## Results for crystals of space group P-4m2 that contain phosphorus: elastic constant C33 and lattice parameter a

Below are calculated values for 14 crystals of space group P-4m2 that contain phosphorus. The table gives the elastic constant C33 and lattice parameter a, computed with PBE in VASP.

```
crystal     C33 (GPa)  a (Å)
In2AsP             77  4.294
Hg2PbP2            89  3.930
Al3GaSb2P2         91  4.152
Zn3Sn2PbP6         93  4.076
Ga2SbP             94  4.138
AlGaIn2P4         104  4.044
Ga2AsP            112  3.977
Al2GaInP4         114  3.968
Al2AsP            114  3.972
Mg2PbP2           115  3.769
Al4AsP3           119  3.934
AlGa3P4           125  3.896
InBP2             192  3.593
GaBP2             217  3.504
```

The elastic constant C33 is highest for GaBP2 (217 GPa) and lowest for In2AsP (77 GPa). Crystals with a higher elastic constant C33 mostly have a smaller lattice parameter a.

Compare AlGaIn2P4 with Hg2PbP2. The elastic constant C33 is 104 GPa for AlGaIn2P4 and 89 GPa for Hg2PbP2. The lattice parameter a is 4.044 Å for AlGaIn2P4 and 3.930 Å for Hg2PbP2, so it is larger for the crystal with the higher elastic constant C33. The series Al2AsP 114 GPa, Ga2AsP 112 GPa, In2AsP 77 GPa replaces one element by the next one down its group. The elastic constant C33 decreases at every step.